# Calculated substitution energy, change in volume per atom and distance to the site's neighbours of point defects in crystals that contain barium

For 13 point defects in crystals that contain barium, the substitution energy, change in volume per atom and distance to the site's neighbours were calculated with PET-OMat-S+D3(BJ) in UPET and are given below.

```
crystal      crystal structure                      defect  substitution energy (eV)  change in volume (%)  mean distance to neighbours (Å)
Ba3HfTi2O9                Pmm2  Pb-doped, cell of 30 atoms                       4.0                 -0.35                           2.9175
BaAl2Sb2O7                 R32  Ga-doped, cell of 48 atoms                       3.0                  0.64                           1.8481
Ba2Zr6BCl17               I4/m   S-doped, cell of 26 atoms                       1.8                 -0.49                           2.4628
Ba3Nb2O8                  R-3m  Hf-doped, cell of 26 atoms                       0.6                  0.62                           1.9405
Ba2AgAuBi2               P-6m2  Mg-doped, cell of 24 atoms                       0.3                 -0.33                           2.9356
BaCuSi2P3               P2_1/m  Sr-doped, cell of 42 atoms                       0.2                 -1.10                           3.2570
BaSrTi2O6                   Cm  Ca-doped, cell of 40 atoms                       0.1                 -1.27                           2.8064
BaSnS2                  P2_1/c  Sr-doped, cell of 32 atoms                       0.0                 -1.38                           3.0510
Ba3ZnN2O                P4/mmm   P-doped, cell of 28 atoms                       0.0                  4.08                           2.1282
Ba2Ge                     Pnma  Sn-doped, cell of 24 atoms                      -0.3                  1.54                           3.6343
BaSi2                     Pnma   P-doped, cell of 24 atoms                      -0.7                 -0.82                           2.3383
BaTiO3                     R3m  Hf-doped, cell of 35 atoms                      -1.4                  1.35                           2.0426
BaSnO3        cubic perovskite  La-doped, cell of 40 atoms                      -1.4                 -0.42                           2.8253
```

In this set, knowing the substitution energy gives no useful indication of the distance to the site's neighbours.